For 7 crystals of three elements, we calculated the band gap and density using PBE+D3(BJ) as implemented in CP2K, and the results are collected here.

```
crystal   structure  band gap (eV)  density (g/cm³)
AlB3N4         Imm2            2.4            2.349
Na3SbS4       I-43m            1.6            2.979
AlHO2          Pmmn            5.1            3.082
Ca2LiTl     Heusler            0.0            4.408
Ba2SO          R-3m            2.1            4.967
In4As3P       I-42m            0.0            5.296
GaIn4Bi5        R3m            0.0            6.932
```

Crystals with a higher density tend to have a smaller band gap. Compare AlHO2 and AlB3N4: the density is higher for AlHO2 (3.082 g/cm³ against 2.349 g/cm³), while the band gap of AlHO2 is larger (5.1 eV against 2.4 eV).